## Electron affinity and energy above the bulk for sheets that contain selenium

We calculated the electron affinity and energy above the bulk of 8 sheets that contain selenium. The method was r2SCAN+rVV10, and the program was the unnamed code. The results are in the table.

```
crystal	form	electron affinity (eV)	energy above the bulk (J/m²)
PbSeO3	2 layers	2.3	0.902
WMoSe4	single layer	3.9	0.364
MoSe2	4 layers	4.1	0.383
MoSeS	2 layers	4.3	0.364
BiSb5Te6Se3	single layer	4.3	0.299
HfSe2	2 layers	5.0	0.314
VCrP2Se8	2 layers	5.0	0.286
HfTi2Se6	single layer	5.4	0.331
```

The energy above the bulk ranged from 0.286 J/m² for VCrP2Se8 to 0.902 J/m² for PbSeO3. Energy above the bulk and electron affinity tended to move in opposite directions. A higher energy above the bulk usually came with a smaller electron affinity. HfTi2Se6 went against this. Its energy above the bulk was higher than that of BiSb5Te6Se3 (0.331 J/m² against 0.299 J/m²). Yet its electron affinity was larger: 5.4 eV against 4.3 eV.